Crystals that contain indium: calculated density of states near the Fermi level and Fermi velocity

I ran TPSS calculations in VASP for 9 crystals that contain indium, and the table gives the density of states near the Fermi level and Fermi velocity that came out of them. The crystal structures used here had already been relaxed with PBE. The column for mean atomic mass needs no calculation. It follows from the formula of each crystal.

| crystal | DOS within 0.2 eV of the Fermi level (states/eV per atom) | mean Fermi velocity (×10⁵ m/s) | mean atomic mass (u) |
|---|---|---|---|
| GaInAs2 (R-3m) | 0.6 | 7.458 | 83.60 |
| InAuSn (P3m1) | 0.4 | 10.560 | 143.50 |
| K2InTl (F-43m) | 0.3 | 5.620 | 99.35 |
| In2CO (P3m1) | 0.2 | 4.223 | 64.41 |
| AlInCoRu (P4mm) | 0.7 | 3.214 | 75.45 |
| TaInS2 (P-6m2) | 0.4 | 4.974 | 89.97 |
| InAgSn (P3m1) | 0.4 | 9.711 | 113.80 |
| InAuSeS (R3m) | 0.5 | 5.108 | 105.71 |
| InCuO2 (P4mm) | 0.4 | 4.949 | 52.59 |

A higher mean atomic mass usually goes with a higher Fermi velocity here. The tendency does not hold for AlInCoRu and InCuO2. The mean atomic mass of AlInCoRu is 75.45 u and that of InCuO2 is 52.59 u, but the Fermi velocity of AlInCoRu, 3.214 ×10⁵ m/s, is lower than the 4.949 ×10⁵ m/s of InCuO2. The highest Fermi velocity in the table belongs to InAuSn, at 10.560 ×10⁵ m/s, and the lowest to AlInCoRu, at 3.214 ×10⁵ m/s.